**Values of maximum atomic spin moment and maximum gap near the Fermi level in a set of point defects in crystals that contain aluminium**

We calculated the maximum atomic spin moment and maximum gap near the Fermi level of 11 point defects in crystals that contain aluminium with PW91, using GPAW, and list them in the following table. Before the property calculations, each structure was relaxed with PBEsol.

| crystal | crystal structure | defect | max. spin moment of an atom (μB) | max. gap near the Fermi level (eV) |
|---|---|---|---|---|
| AlGa4InP6 | Cm | Ga-on-P antisite (site 2 of 6), cell of 24 atoms | 0.000 | 0.44 |
| Al2Ga3InN6 | P3m1 | N vacancy (site 4 of 6), cell of 35 atoms | 0.054 | 1.09 |
| Al2BN3 | – | N vacancy, sheet, cell of 23 atoms | 0.070 | 2.77 |
| AlGa2InO6 | R3 | Cd-doped, cell of 40 atoms | 0.075 | 2.54 |
| AlB5N6 | R3 | N vacancy (site 1 of 4), cell of 47 atoms | 0.144 | 2.21 |
| AlGaO3 | C2/m | Pb-doped, cell of 30 atoms | 0.190 | 1.53 |
| LiAlS2 | R3m | Pb-doped, cell of 28 atoms | 0.213 | 1.80 |
| GaAlN2 | P3m1 | Al vacancy (site 2 of 2), cell of 31 atoms | 0.246 | 1.50 |
| AlGa3O6 | R3 | Ga vacancy (site 3 of 3), cell of 39 atoms | 0.282 | 3.14 |
| Al2O3 | R-3c | As-doped, cell of 40 atoms | 0.292 | 2.38 |
| GaAl3N4 | P3m1 | Fe-doped, cell of 32 atoms | 3.654 | 0.65 |

Within these crystals, the maximum atomic spin moment gives little guide to the maximum gap near the Fermi level. The largest maximum atomic spin moment in the table belongs to Fe-doped GaAl3N4 (3.654 μB), the smallest maximum atomic spin moment to the Ga-on-P antisite in AlGa4InP6 (0.000 μB).